## Crystals of three elements: computed elastic constant C12 and minimum direct gap

PBEsol+D3 calculations with SIESTA 5.4.2 were performed for 12 crystals of three elements, and the resulting elastic constant C12 and minimum direct gap are given in the table.

```
crystal	structure	C12 (GPa)	minimum direct gap (eV)
ZnIn2O4	spinel	124	1.3
AlAgS2	I-42d	72	2.1
MgBe2N2	P-3m1	66	5.3
Zn4TeS3	P3m1	60	0.4
MgBe2As2	P-3m1	40	2.6
GaAlSb2	P3m1	37	0.2
In2HgS4	I-4	33	1.1
ZnSnSe2	R3m	28	0.4
GaIn3Se4	P3m1	27	0.2
Ga2TeSe	R3m	24	0.2
ZnGeBr6	R3	20	1.3
Rb4HCl3	P4/mmm	17	3.5
```

With 124 GPa, the elastic constant C12 of ZnIn2O4 is the highest in the set. The lowest elastic constant C12, 17 GPa, is calculated for Rb4HCl3. A clear connection between minimum direct gap and elastic constant C12 cannot be established from these data.